The following data cover 8 sheets that contain chlorine. For each crystal they give the band gap and effective hole mass, calculated with LDA in CP2K.

```
crystal,form,band gap (eV),hole mass (mₑ)
Ti2BrN2Cl,single layer,0.50,0.2
Cr2I2Br3Cl,single layer,1.27,6.2
Cr2IBr3Cl2,single layer,1.32,3.6
Cr2Br3Cl3,single layer,1.50,3.1
ZrNCl,2 layers,1.79,1.3
BiClO,single layer,2.53,0.7
ZnCdBr2Cl2,single layer,3.50,0.8
Mg2ZnCl6,2 layers,4.81,2.3
```

Cr2I2Br3Cl shows the largest effective hole mass in the table, with 6.2 mₑ. Ti2BrN2Cl lies at the other end, with 0.2 mₑ. Within this table, the effective hole mass and the band gap show no evident correlation. Averaged over the 3 crystals that contain chromium, the effective hole mass is 4.3 mₑ. For the rest of the table the mean is 1.1 mₑ.